## Results for crystals that contain palladium: density of states near the Fermi level, maximum atomic spin moment and degree of spin polarisation near the Fermi level

In the table I have put together the density of states near the Fermi level, maximum atomic spin moment and degree of spin polarisation near the Fermi level of 12 crystals that contain palladium. I calculated every value myself in SIESTA at the revPBE level. The atomic positions and cell shapes come from a relaxation that I had done before with PBE.

```
crystal	DOS within 0.2 eV of the Fermi level (states/eV per atom)	max. spin moment of an atom (μB)	degree of spin polarisation (%)
CoNiPd2 (Cm)	1.2	2.010	78.1
Fe3PdN (Pm-3m)	0.8	2.692	73.7
Ni3Pd (P4/mmm)	1.7	0.758	79.5
FePdPt (P3m1)	0.8	3.120	54.3
CoPd2Pt (Cm)	1.1	2.116	58.7
Ni5Pd (P-6m2)	2.1	0.730	82.4
Fe4Pd (I4/mmm)	0.9	2.904	69.0
Fe5Pd (P-6m2)	1.2	2.694	61.4
Fe3Co2Pd (P4/mmm)	0.6	2.921	56.8
FeCoPd2 (Cm)	0.8	3.099	67.1
MnNi6Pd (P4/mmm)	1.3	3.249	56.5
Ni3Pd (C2/m)	1.7	0.746	80.3
```

In general I found that a higher degree of spin polarisation near the Fermi level goes together with a smaller maximum atomic spin moment, but not in every case. I noticed at least one case that does not fit. With 69.0 %, the degree of spin polarisation near the Fermi level of Fe4Pd is higher than the 58.7 % of CoPd2Pt, but the maximum atomic spin moment of Fe4Pd is larger, at 2.904 μB against 2.116 μB. I found the largest maximum atomic spin moment for MnNi6Pd, at 3.249 μB, while the smallest belongs to Ni5Pd, at 0.730 μB.